**Surface energy, density of states near the Fermi level and work function across films that contain titanium**

The following table gives surface energy, density of states near the Fermi level and work function for 9 films that contain titanium. The values were obtained from PBEsol calculations performed with VASP 6.6.1.

\begin{tabular}{lrrrrr}
\hline
crystal & crystal structure & film & surface energy (J/m²) & DOS within 0.2 eV of the Fermi level (states/eV per atom) & work function (eV) \\
\hline
TiTa2C3(001) & I4/mmm & 13.2 Å & 1.576 & 0.32 & 3.66 \\
HfTi2N3(010) & C2/c & 9.2 Å & 2.944 & 0.41 & 2.99 \\
Ti5NbN6(100) & C2/m & 12.7 Å & 1.518 & 0.41 & 3.13 \\
ZrTiSi2Ge2(110) & F222 & 4.3 Å & 1.431 & 0.53 & 4.31 \\
Ti2VN3(001) & I4/mmm & 12.5 Å & 1.178 & 0.53 & 3.18 \\
Ti2SiGe(010) & P2\_1/m & 9.1 Å & 1.895 & 0.54 & 4.00 \\
Ti2O3(0001) & R-3c & 4.6 Å & 1.302 & 0.62 & 3.36 \\
TiTaRu2(100) & Pmma & 4.4 Å & 2.409 & 0.64 & 4.46 \\
TiNbSi4(100) & Amm2 & 5.3 Å & 2.191 & 0.66 & 4.60 \\
\hline
\end{tabular}

The work function and the surface energy of these crystals do not appear to be related in any systematic way.